We calculated the minimum direct gap, width of the top valence band, volume per atom and shortest interatomic distance of 8 crystals with the rock-salt structure with PBE, running the calculations in the unnamed plane-wave code. The table gathers the results. Keep in mind that PBE tends to give volumes a little larger than measured, which makes the densities slightly too low.

| crystal | minimum direct gap (eV) | top valence band width (eV) | volume per atom (Å³) | shortest distance (Å) |
|---|---|---|---|---|
| KI | 3.86 | 0.54 | 46.32 | 3.59 |
| PbSe | 0.43 | 2.92 | 30.05 | 3.11 |
| NaCl | 5.00 | 0.71 | 23.09 | 2.85 |
| AgCl | 2.88 | 2.17 | 22.09 | 2.81 |
| MgSe | 2.40 | 2.46 | 20.89 | 2.75 |
| CaO | 4.03 | 1.16 | 14.09 | 2.42 |
| AlN | 5.38 | 3.85 | 8.43 | 2.04 |
| LiF | 8.83 | 0.95 | 8.42 | 2.03 |

Here the order by volume per atom and the order by shortest interatomic distance agree for every single crystal in the table. Start by finding the ends of the range. KI has the largest volume per atom in the table, 46.32 Å³, and LiF has the smallest volume per atom, 8.42 Å³.